Here we list band gaps for 10 crystals that contain iodine. The calculations used LAK and were run in VASP 6.6.1. The structures used here come from an earlier relaxation with PBE. Note on mean atomic mass: it is derived from the formula alone.

```
crystal                   band gap (eV)  mean atomic mass (u)
PbSb2P2I2 (R3m)                     0.0                 109.5
Rb2Ge2I3Cl3 (Pmmm)                  0.3                  80.3
KSnI3 (cubic perovskite)            0.6                 107.7
Cs2SnI4Br2 (Imm2)                   0.9                 116.9
CsBaI2Cl (P4/mmm)                   4.0                 111.9
Li2MgI4 (P-42m)                     4.3                  78.0
Li12I2BrCl9 (C2/m)                  4.8                  30.7
BaSrI2F2 (Imma)                     4.9                  86.1
Li4I3Cl (Pm-3m)                     5.0                  55.5
Li12IBr2Cl9 (C2/m)                  5.5                  28.7
```

Li12IBr2Cl9 has the largest band gap in the table, 5.5 eV. PbSb2P2I2 has the smallest band gap, 0.0 eV. Crystals with a larger band gap mostly have a lower mean atomic mass. There are exceptions. The trend does not hold for CsBaI2Cl and Rb2Ge2I3Cl3. Band gap: 4.0 eV for CsBaI2Cl, 0.3 eV for Rb2Ge2I3Cl3. Mean atomic mass: 111.9 u for CsBaI2Cl, 80.3 u for Rb2Ge2I3Cl3. So CsBaI2Cl has the larger band gap, but its mean atomic mass is higher. Mean band gap: 4.9 eV for the 4 crystals that contain lithium, 1.8 eV for the others.